## Results for germanium vacancies in crystals that contain germanium: maximum shift of a host atom and outward shift of the neighbours

Calculations with PBE in GPAW gave the maximum shift of a host atom and outward shift of the neighbours of the 10 germanium vacancies in crystals that contain germanium listed here.

```
crystal,crystal structure,defect,max. shift of a host atom (Å),mean outward shift of neighbours (Å)
GePb,zinc blende,"Ge vacancy, cell of 31 atoms",0.4,-0.43
Si7Ge3,C2,"Ge vacancy (site 2 of 2), cell of 39 atoms",0.5,-0.37
SiGe9,R3m,"Ge vacancy (site 6 of 9), cell of 29 atoms",0.3,-0.29
SiGe7,P3m1,"Ge vacancy (site 6 of 7), cell of 31 atoms",0.3,-0.24
GeC3,P-4m2,"Ge vacancy, cell of 31 atoms",0.4,-0.22
Si11Ge,P-4m2,"Ge vacancy, cell of 47 atoms",0.2,-0.18
Si7Ge,R3m,"Ge vacancy, cell of 31 atoms",0.2,-0.14
TiPtGe,half-Heusler,"Ge vacancy, cell of 23 atoms",0.0,0.03
SiGeO4,Cmmm,"Ge vacancy, cell of 23 atoms",0.1,0.08
Ge5As3,Pm-3m,"Ge vacancy (next to 6 Ge), cell of 31 atoms",0.2,0.15
```

As a tendency, the outward shift of the neighbours was smaller for crystals with a larger maximum shift of a host atom. The Ge vacancy in GeC3 was an exception when compared with the Ge vacancy in SiGe9. Its maximum shift of a host atom was larger, 0.4 Å against 0.3 Å, and yet its outward shift of the neighbours was larger, −0.22 Å against −0.29 Å. The largest maximum shift of a host atom was found for the Ge vacancy in Si7Ge3, at 0.5 Å. The smallest maximum shift of a host atom belonged to the Ge vacancy in TiPtGe, at 0.0 Å.